Here we look at 15 films with (11-20) faces. Their ionisation energy and electron affinity were calculated with PBEsol in GPAW and are given in the table. Before these calculations, the structures were relaxed with a different method, r2SCAN.

```
crystal	crystal structure	film	ionisation energy (eV)	electron affinity (eV)
HgPbS2(11-20)	R3m	4.1 Å	5.15	3.4
CaCN2(11-20)	R-3m	7.4 Å	4.59	1.6
Al2SbP(11-20)	R3m	8.3 Å	5.17	4.2
HfSe(11-20)	WC type	7.0 Å	3.72	3.7
Ga2AsN(11-20)	P3m1	3.6 Å	5.24	3.2
YTlS2(11-20)	R-3m	5.9 Å	4.25	3.4
Hg2SeS(11-20)	P3m1	10.6 Å	5.51	4.9
Hg3TeS2(11-20)	P3m1	4.4 Å	5.32	3.9
K2PtSi2(11-20)	P-3m1	5.7 Å	2.86	2.6
ZnCdO2(11-20)	P3m1	6.8 Å	5.82	4.9
NaTaN2(11-20)	R-3m	4.7 Å	3.70	3.4
Si3Ge2SnC2(11-20)	P3m1	7.2 Å	4.77	4.4
Cd2TeSe(11-20)	P3m1	8.9 Å	5.62	4.1
Ga3InSb2As2(11-20)	P3m1	8.6 Å	4.83	3.7
GaBP2(11-20)	R3m	7.1 Å	5.33	4.5
```

On the whole, the ionisation energy goes up with the electron affinity: where the electron affinity is larger, the ionisation energy tends to be higher too. HfSe(11-20) and Ga2AsN(11-20) go against this. Although HfSe(11-20) has the larger electron affinity of the two, 3.7 eV against 3.2 eV, its ionisation energy is lower, 3.72 eV against 5.24 eV.